## Crystals that contain carbon: calculated electron mean free path at 300 K, elastic constant C12, density and minimum optical phonon frequency

For 8 crystals that contain carbon, the electron mean free path at 300 K, elastic constant C12, density and minimum optical phonon frequency were calculated with PBEsol using the unnamed code and are given below.

| crystal | electron mean free path at 300 K (nm) | C12 (GPa) | density (g/cm³) | min. optical phonon at Γ (cm⁻¹) |
|---|---|---|---|---|
| NbVBC (P3m1) | 6.7 | 200 | 6.7 | 253.5 |
| ZrHfCN (P4/mmm) | 9.6 | 166 | 10.2 | 186.9 |
| Zr2Nb2CN (P4mm) | 2.4 | 157 | 7.4 | 99.0 |
| TaWC (R3m) | 5.3 | 156 | 16.1 | 136.2 |
| Ti3MoC4 (I4/mmm) | 5.2 | 127 | 6.0 | 233.1 |
| ZrHf2C2N (P3m1) | 14.9 | 123 | 11.1 | 115.2 |
| Ti3GaC2 (P6_3/mmc) | 10.5 | 88 | 5.4 | 77.0 |
| ZrTaAlC (P6_3mc) | 12.0 | 85 | 8.4 | 64.9 |

Of the crystals listed, NbVBC has the highest elastic constant C12 (200 GPa) and ZrTaAlC the lowest (85 GPa). In general, the elastic constant C12 is higher where the minimum optical phonon frequency is higher. The tendency fails for Ti3MoC4 and Zr2Nb2CN. Although Ti3MoC4 has the higher minimum optical phonon frequency, 233.1 cm⁻¹ against 99.0 cm⁻¹, its elastic constant C12 of 127 GPa is lower than the 157 GPa of Zr2Nb2CN.